Table of density, formation energy, Fermi velocity and density of states near the Fermi level for crystals of space group I4/mmm

For 11 crystals of space group I4/mmm I give here the density, formation energy, Fermi velocity and density of states near the Fermi level. The values come from my own calculations with optB88-vdW, run in SIESTA.

| crystal | density (g/cm³) | formation energy (eV/atom) | mean Fermi velocity (×10⁵ m/s) | DOS within 0.2 eV of the Fermi level (states/eV per atom) |
|---|---|---|---|---|
| SrSi2 | 2.78 | -0.0626 | 5.034 | 0.44 |
| SrGe2 | 4.36 | -0.3517 | 4.741 | 0.50 |
| TiGe2 | 6.34 | -0.1805 | 4.132 | 0.94 |
| Ti2Pd | 6.96 | -0.4783 | 3.962 | 0.67 |
| ScAg2 | 7.69 | -0.3453 | 5.071 | 0.41 |
| MoN | 7.72 | -0.5432 | 4.701 | 0.49 |
| PdSn2 | 8.20 | -0.2334 | 7.850 | 0.54 |
| InAg3 | 9.58 | -0.0177 | 11.987 | 0.30 |
| Cd2Pd | 9.78 | -0.3099 | 10.186 | 0.35 |
| PdBi2 | 11.21 | -0.1620 | 8.448 | 0.42 |
| PdPb2 | 11.28 | -0.1453 | 7.340 | 0.62 |

No crystal here exceeds the density of PdPb2, which is 11.28 g/cm³, and none falls below that of SrSi2, which is 2.78 g/cm³. A higher Fermi velocity mostly goes with a higher density in this table. SrSi2 has a higher Fermi velocity than Ti2Pd (5.034 ×10⁵ m/s against 3.962 ×10⁵ m/s), yet its density is lower: 2.78 g/cm³ against 6.96 g/cm³. The 5 crystals that contain palladium have a mean density of 9.49 g/cm³. The others average 6.41 g/cm³.